Calculations with PET-OMAD-S, run in UPET, supplied the maximum zone-centre phonon frequency without LO shift and density of the 15 crystals that contain tungsten collected in the table below.

```
crystal	max. phonon at Γ, no LO shift (cm⁻¹)	density (g/cm³)
WMo3N4 (C2/m)	630	11.140
InWO2 (R-3m)	573	10.206
ZnWSe4 (P2/c)	265	7.157
AlWN2 (P3m1)	844	8.994
TiTa2Al8W (Imm2)	359	7.229
CrWO6 (P4/mbm)	1024	5.652
W4Mo3 (Fmm2)	243	15.605
TaAl7CuW2 (Cm)	383	8.148
Mg2CdWTe6 (I4/m)	185	6.285
AlWPC (P3m1)	583	6.907
WN (P6_3/mmc)	609	16.370
BaHf2W2S6 (P4/mmm)	395	8.106
NbWMo2Si8 (I-4m2)	406	7.069
Ta2W3Si5Ge5 (Cm)	363	10.799
WO3 (P4/nmm)	1024	6.918
```

No consistent relation between the density and the maximum zone-centre phonon frequency without LO shift emerges from these values. With a density of 6.907 g/cm³ for AlWPC and 6.918 g/cm³ for WO3, the two crystals are nearly matched, but their maximum zone-centre phonon frequency without LO shift is not, at 583 cm⁻¹ and 1024 cm⁻¹.